The volume per atom, formation energy and minimum optical phonon frequency of crystals that contain nickel

The calculations cover 7 crystals that contain nickel. They were run with vdW-DF-C09 in SIESTA 5.4.2. The table collects the resulting volume per atom, formation energy and minimum optical phonon frequency.

| crystal | volume per atom (Å³) | formation energy (eV/atom) | min. optical phonon at Γ (cm⁻¹) |
|---|---|---|---|
| In2NiPdSn4 (P-3m1) | 23.118 | -0.165 | 41 |
| NiAuBi2 (P-3m1) | 22.433 | 0.084 | 78 |
| NiPdTe4 (P2/m) | 23.529 | -0.183 | 83 |
| Hf2Ni (antifluorite) | 19.181 | 0.021 | 152 |
| Fe2Ni (antifluorite) | 13.132 | 0.613 | 154 |
| NiCu2 (fluorite) | 13.095 | 0.596 | 200 |
| NiSi2 (fluorite) | 13.318 | -0.370 | 303 |

Crystals with a higher minimum optical phonon frequency mostly have a smaller volume per atom. This is a tendency, not a strict rule. An exception appears with NiPdTe4 and In2NiPdSn4. Of the two, NiPdTe4 has the higher minimum optical phonon frequency: 83 cm⁻¹ versus 41 cm⁻¹. Its volume per atom, however, is larger: 23.529 Å³ versus 23.118 Å³. Hf2Ni and Fe2Ni have nearly the same minimum optical phonon frequency: 152 cm⁻¹ and 154 cm⁻¹. Their volume per atom differs clearly: 19.181 Å³ against 13.132 Å³. Of all crystals in the table, NiSi2 has the highest minimum optical phonon frequency, at 303 cm⁻¹. The lowest minimum optical phonon frequency belongs to In2NiPdSn4, at 41 cm⁻¹.